Films that contain tellurium: surface energy, electron affinity, mean nearest-neighbour distance and minimum direct gap

Values of surface energy, electron affinity, mean nearest-neighbour distance and minimum direct gap for 10 films that contain tellurium are given below. They were computed with Quantum ESPRESSO using PBE.

```
crystal            crystal structure    film  surface energy (J/m²)  electron affinity (eV)  mean nearest-neighbour distance (Å)  minimum direct gap (eV)
Ge2TeS(010)                       Cm  10.1 Å                   0.26                     4.1                                2.528                    0.991
BeCdHgTe3(11-20)                P3m1   8.9 Å                   0.08                     4.0                                2.622                    1.229
Hg5Te2Se2S(11-20)                R3m   9.0 Å                   0.06                     4.6                                2.639                    0.652
ZnCdTe2(100)                  Pmn2_1   4.5 Å                   0.15                     3.2                                2.651                    2.361
CdPbTeSe(11-20)                  R3m   8.7 Å                   0.14                     3.5                                2.702                    1.847
Cd5Te4S(11-20)                   R3m   6.9 Å                   0.21                     3.9                                2.732                    1.444
ZnHg2Te3(010)                   Imm2  20.6 Å                   0.11                     4.7                                2.741                    0.286
MgCd4Te5(100)                   Imm2   7.0 Å                   0.24                     3.7                                2.808                    1.629
CdTe(110)                zinc blende   9.3 Å                   0.20                     3.9                                2.818                    1.363
Pb5Te2Se3(100)                  C2/m  12.9 Å                   0.33                     4.0                                2.992                    0.672
```

Among the crystals listed, electron affinity is largest for ZnHg2Te3(010) and smallest for ZnCdTe2(100), with 4.7 eV and 3.2 eV respectively. Minimum direct gap and electron affinity tend to move in opposite directions across the table. Ge2TeS(010) departs from the tendency relative to Pb5Te2Se3(100): minimum direct gap 0.991 eV against 0.672 eV, electron affinity 4.1 eV against 4.0 eV. Its electron affinity is thus larger although its minimum direct gap is larger. For the 3 entries that contain mercury, the mean electron affinity is 4.4 eV. It is 3.8 eV for all other entries.